**Results for crystals of space group R3m: effective hole mass and mean nearest-neighbour distance**

The following table presents the effective hole mass and mean nearest-neighbour distance of 14 crystals of space group R3m, as calculated with PBEsol using Quantum ESPRESSO.

```
crystal	hole mass (mₑ)	mean nearest-neighbour distance (Å)
CaMgSO	0.58	2.4095
Zn4CdSeS4	0.34	2.3467
Zn3AlInO6	1.07	1.9505
CsClO3	2.89	1.8451
Mg5TeS4	0.43	2.4731
MgCdSeS	0.39	2.5203
AlGaB2N4	0.63	1.6644
MgAlGaO4	1.02	1.9288
Cd5SeS4	0.28	2.5349
Zn3Be2TeS4	0.35	2.2519
Al3In2AsP4	0.25	2.4038
MgZn3Cd3Se7	0.23	2.4983
Mg2Zn3O5	0.80	1.9705
Sc2GaIn2N5	0.45	2.2317
```

The effective hole mass and the mean nearest-neighbour distance vary largely in opposite directions: a larger effective hole mass usually coincides with a smaller mean nearest-neighbour distance. One deviation concerns MgCdSeS and Al3In2AsP4. The effective hole mass is larger for MgCdSeS, at 0.39 mₑ against 0.25 mₑ, but the mean nearest-neighbour distance of MgCdSeS, 2.5203 Å, is larger than that of Al3In2AsP4, 2.4038 Å. Another exception concerns CaMgSO, whose effective hole mass of 0.58 mₑ is larger than the 0.35 mₑ of Zn3Be2TeS4, while its mean nearest-neighbour distance of 2.4095 Å is nonetheless larger than the 2.2519 Å of Zn3Be2TeS4. A comparison of averages gives a mean effective hole mass of 1.27 mₑ for the 5 crystals that contain oxygen, against 0.37 mₑ for all other entries.